The table below lists the work function and maximum atomic spin moment of 10 films with (11-20) faces, calculated with PBEsol in VASP. All calculations started from structures that had been relaxed with PBE.

```
crystal           crystal structure                    film  work function (eV)  max. spin moment of an atom (μB)
Co2Pt3Ir(11-20)                   –  8 Å, Ir at the surface                5.26                               1.9
CdNiSe2(11-20)                  R3m                   4.1 Å                5.20                               0.4
CrSb(11-20)               NiAs type                   4.0 Å                5.15                               3.2
Ni2Au5Pd3(11-20)                  –  7 Å, Ni at the surface                5.07                               0.8
CoPt(11-20)                       –  8 Å, Co at the surface                4.96                               2.0
NiPd(11-20)                    R-3m                   5.4 Å                4.81                               0.9
TiInAs2(11-20)                 P3m1                   8.4 Å                4.75                               0.2
CrNiTe2(11-20)                    –  8 Å, Te at the surface                4.66                               3.2
CoNiRu(11-20)                  P3m1                   3.9 Å                4.50                               1.8
KTiS2(11-20)                   R-3m                   7.3 Å                3.00                               0.9
```

In this table, the maximum atomic spin moment and the work function showed no clear relation to each other.